## Table of maximum atomic spin moment and gap between filled and empty levels for point defects in crystals that contain silicon

This entry collects maximum atomic spin moment and gap between filled and empty levels for 8 point defects in crystals that contain silicon. The values come from r2SCAN calculations carried out in VASP. Before these calculations, the structures had been relaxed using PBE.

| crystal | crystal structure | defect | max. spin moment of an atom (μB) | gap between filled and empty levels (eV) |
|---|---|---|---|---|
| MgSiN2 | Pna2_1 | Mg vacancy, cell of 31 atoms | 0.4 | 0.000 |
| Si3SnO8 | P2/m | 6.25% N | 0.6 | 1.112 |
| RuSi | P2_13 | Si-on-Ru antisite, cell of 32 atoms | 0.0 | 0.000 |
| Y2Si2O7 | C2/m | 25% Ga | 0.3 | 0.000 |
| SiGe | P-6m2 | Mn-doped, cell of 36 atoms | 3.6 | 0.000 |
| Si3N4 | I-43d | 12.5% C | 0.4 | 0.609 |
| SiPbC2 | P-4m2 | Si vacancy, cell of 31 atoms | 0.4 | 0.000 |
| Si2GeN4 | P2_1/m | Se-doped, cell of 28 atoms | 0.3 | 0.465 |

The largest maximum atomic spin moment here belongs to Mn-doped SiGe (3.6 μB), and the smallest to the Si-on-Ru antisite in RuSi (0.0 μB). The gap between filled and empty levels and the maximum atomic spin moment do not appear to be related in any consistent way here.